**Calculated volume per atom and formation energy of crystals of space group I4/mmm**

For 10 crystals of space group I4/mmm, the volume per atom and formation energy were calculated with PET-OMat-S using UPET, and the results are given below.

```
crystal   volume per atom (Å³)  formation energy (eV/atom)
HfTi6N7                  9.987                       −1.77
Zr2W3N5                 11.066                       −0.61
HfCo2Si2                13.357                       −0.75
InPd3                   16.448                       −0.46
CuPdSn                  17.144                       −0.27
ThCr2Si2                17.204                       −0.44
Zn4CBr4                 18.883                       −0.02
ThAu2Si2                19.335                       −0.57
Se3S5                   19.335                        0.44
SrAl2Ga2                21.440                       −0.37
```

Of all entries, SrAl2Ga2 has the largest volume per atom, at 21.440 Å³, and HfTi6N7 the smallest, at 9.987 Å³. The volume per atom and the formation energy largely increase together: the higher the formation energy, the larger the volume per atom in most cases. One deviation is found for CuPdSn and ThAu2Si2. The formation energy is −0.27 eV/atom for CuPdSn and −0.57 eV/atom for ThAu2Si2, while the volume per atom is 17.144 Å³ and 19.335 Å³, so the volume per atom of CuPdSn is smaller despite its higher formation energy.